For each of 9 crystals that contain lithium, the table gives the longitudinal speed of sound, elastic constant C12 and minimum optical phonon frequency as calculated with PET-MAD-S 1.6 in UPET 0.3.1.

<table>
<tr><th>crystal</th><th>structure</th><th>longitudinal speed of sound (km/s)</th><th>C12 (GPa)</th><th>min. optical phonon at Γ (cm⁻¹)</th></tr>
<tr><td>Li2VSbO6</td><td>R-3</td><td>7.94</td><td>61.88</td><td>150.3</td></tr>
<tr><td>NaLiNb2O4</td><td>P-3m1</td><td>6.79</td><td>95.64</td><td>71.6</td></tr>
<tr><td>LiNbP2</td><td>R-3m</td><td>5.30</td><td>19.66</td><td>145.1</td></tr>
<tr><td>LiAlSn</td><td>half-Heusler</td><td>5.15</td><td>31.02</td><td>261.1</td></tr>
<tr><td>LiCu2SbS4</td><td>I-42m</td><td>4.71</td><td>45.41</td><td>76.5</td></tr>
<tr><td>LiPbH3</td><td>cubic perovskite</td><td>3.64</td><td>24.27</td><td>-368.6</td></tr>
<tr><td>Li2AlInTe4</td><td>I-4</td><td>3.15</td><td>19.04</td><td>48.9</td></tr>
<tr><td>Sr2LiPt</td><td>R3m</td><td>2.88</td><td>19.11</td><td>68.9</td></tr>
<tr><td>Ac4LiHgGe2</td><td>R-3m</td><td>2.50</td><td>38.97</td><td>46.0</td></tr>
</table>

The table shows a broad positive relation between longitudinal speed of sound and minimum optical phonon frequency: a higher longitudinal speed of sound usually accompanies a higher minimum optical phonon frequency. The trend does not hold for NaLiNb2O4 relative to LiAlSn: longitudinal speed of sound 6.79 km/s against 5.15 km/s, minimum optical phonon frequency 71.6 cm⁻¹ against 261.1 cm⁻¹. The crystal with the higher longitudinal speed of sound thus has the lower minimum optical phonon frequency. Comparison of LiPbH3 with Sr2LiPt gives a further exception. For longitudinal speed of sound, LiPbH3 gives 3.64 km/s and Sr2LiPt gives 2.88 km/s, so LiPbH3 has the higher longitudinal speed of sound. For minimum optical phonon frequency, LiPbH3 gives -368.6 cm⁻¹ and Sr2LiPt gives 68.9 cm⁻¹, so the minimum optical phonon frequency of LiPbH3 is lower. No crystal in the table exceeds LiAlSn in minimum optical phonon frequency (261.1 cm⁻¹), and none falls below LiPbH3 (-368.6 cm⁻¹). Imaginary phonon frequencies are listed as negative numbers. Where such a value appears, the structure is unstable in this form. These results do not establish that every crystal listed can be made. Some of the crystals exist only on paper.